## The longitudinal speed of sound and basal-plane Drude plasma energy of crystals that contain titanium

Calculations with PBEsol, run in the unnamed code, supply the longitudinal speed of sound and basal-plane Drude plasma energy of the 17 crystals that contain titanium in the table.

| crystal | structure | longitudinal speed of sound (km/s) | basal-plane Drude plasma energy (eV) |
|---|---|---|---|
| TiAlIr | I4mm | 5.31 | 2.99 |
| TiNbAlW | P4mm | 5.48 | 3.06 |
| TiMoC | I-4m2 | 7.15 | 3.23 |
| TiAlCoRh | P4mm | 6.29 | 3.72 |
| Ti3Ni2Mo | P4/mmm | 5.78 | 4.61 |
| TiWN | R3m | 5.86 | 4.77 |
| TiMoN | P3m1 | 7.63 | 4.79 |
| Ti2AsC | R-3m | 6.33 | 4.92 |
| Hf2TiCN2 | P-3m1 | 6.81 | 6.02 |
| Ti2NbC2N | I4mm | 9.62 | 6.12 |
| TiW2 | CdI2 type | 4.94 | 6.18 |
| TiWN | P4/nmm | 5.86 | 6.22 |
| TiS | P4/nmm | 6.18 | 6.24 |
| Ti2Ta3 | I4/mmm | 4.02 | 6.76 |
| TiTaWC3 | I4mm | 7.21 | 6.95 |
| TiMo3 | P4/mmm | 6.25 | 7.62 |
| Ti2NbCN2 | I4mm | 9.41 | 7.89 |

Of all entries, Ti2NbC2N shows the highest longitudinal speed of sound (9.62 km/s), while Ti2Ta3 shows the lowest (4.02 km/s). Knowing the basal-plane Drude plasma energy of a crystal here tells little about its longitudinal speed of sound. Of the crystals in the table, 3 contain niobium. Their mean longitudinal speed of sound is 8.17 km/s, against 6.12 km/s for the remainder. For Hf2TiCN2 the basal-plane Drude plasma energy is 6.02 eV and for Ti2NbC2N it is 6.12 eV, almost the same, but the longitudinal speed of sound reaches 6.81 km/s and 9.62 km/s respectively.